Listed here are 17 carbon-doped crystals with their distance to the site's neighbours and substitution energy, all calculated with PET-OMat-S using UPET.

```
crystal      crystal structure                     defect  mean distance to neighbours (Å)  substitution energy (eV)
CrW2MoN4                    Cm  C-doped, cell of 24 atoms                           2.1197                      0.33
TaWN2                     Pmm2  C-doped, cell of 32 atoms                           2.2121                      0.39
Co3CuN                   Pm-3m  C-doped, cell of 40 atoms                           1.8593                      0.60
SiB3                      Imma  C-doped, cell of 32 atoms                           1.7771                      1.02
HfN                  rock salt  C-doped, cell of 32 atoms                           2.2466                      1.21
Al3As2P                   Imm2  C-doped, cell of 30 atoms                           2.0081                      1.96
SiGe2Sn                   P3m1  C-doped, cell of 36 atoms                           2.1231                      2.55
Al3Ga2InAs6                 Cm  C-doped, cell of 24 atoms                           2.1152                      2.63
V3Sb3N8                     R3  C-doped, cell of 28 atoms                           1.9725                      2.69
GaInN2                      Cm  C-doped, cell of 36 atoms                           2.0605                      2.75
ZnSnAs2                    R3m  C-doped, cell of 28 atoms                           2.0537                      2.86
ZrSi2Ge3N8                R-3m  C-doped, cell of 28 atoms                           1.8596                      3.14
YScInN3                     Cm  C-doped, cell of 24 atoms                           2.3626                      3.35
Y2PF3                     Cmmm  C-doped, cell of 24 atoms                           2.5324                      3.67
Al2GaN3                 Cmc2_1  C-doped, cell of 36 atoms                           1.9357                      3.72
YSc5N6                    P2/m  C-doped, cell of 24 atoms                           2.3004                      3.74
ZnS                     P6_3mc  C-doped, cell of 32 atoms                           2.0468                      5.80
```

Judged from this table, substitution energy and distance to the site's neighbours are not related in any obvious manner. The substitution energy of C-doped Y2PF3, 3.67 eV, is close to that of C-doped Al2GaN3, 3.72 eV. Their distances to the site's neighbours, however, are 2.5324 Å and 1.9357 Å. Averaged over the 3 crystals that contain yttrium, the substitution energy is 3.59 eV. For the others the mean is 2.26 eV.

All defects are taken to be neutral, with energies referred to exchange of atoms with the pure elements.